Here are 10 point defects in crystals that contain strontium. We calculated their maximum shift of a host atom and outward shift of the neighbours with r2SCAN, using VASP 6.6.1.

| crystal | crystal structure | defect | max. shift of a host atom (Å) | mean outward shift of neighbours (Å) |
|---|---|---|---|---|
| SrB6 | Pm-3m | B vacancy, cell of 55 atoms | 0.1 | 0.1 |
| SrBi2O6 | P-31m | Bi vacancy, cell of 26 atoms | 0.9 | 0.0 |
| SrPt2 | cubic Laves | Sr vacancy, cell of 23 atoms | 0.3 | 0.0 |
| SrAl2Si2 | P-3m1 | Sr vacancy, cell of 29 atoms | 0.0 | 0.0 |
| SrSiO3 | cubic perovskite | Si vacancy, cell of 39 atoms | 0.2 | 0.2 |
| Sr3CaSi8 | R32 | Si vacancy (site 1 of 2), cell of 23 atoms | 0.6 | 0.0 |
| Sr2NiTeO6 | I4/m | Sr vacancy, cell of 29 atoms | 0.2 | 0.1 |
| SrAg2Ge2 | I4/mmm | Ag vacancy, cell of 24 atoms | 0.1 | 0.0 |
| SrGa2H2 | P-3m1 | Sr vacancy, cell of 39 atoms | 0.1 | 0.1 |
| SrCaSi | Pnma | Ca-on-Sr antisite, cell of 24 atoms | 0.1 | 0.0 |

For the maximum shift of a host atom, the two ends are the Bi vacancy in SrBi2O6 at 0.9 Å and the Sr vacancy in SrAl2Si2 at 0.0 Å. The maximum shift of a host atom doesn't tell you much about the outward shift of the neighbours here. They aren't related in any clear way.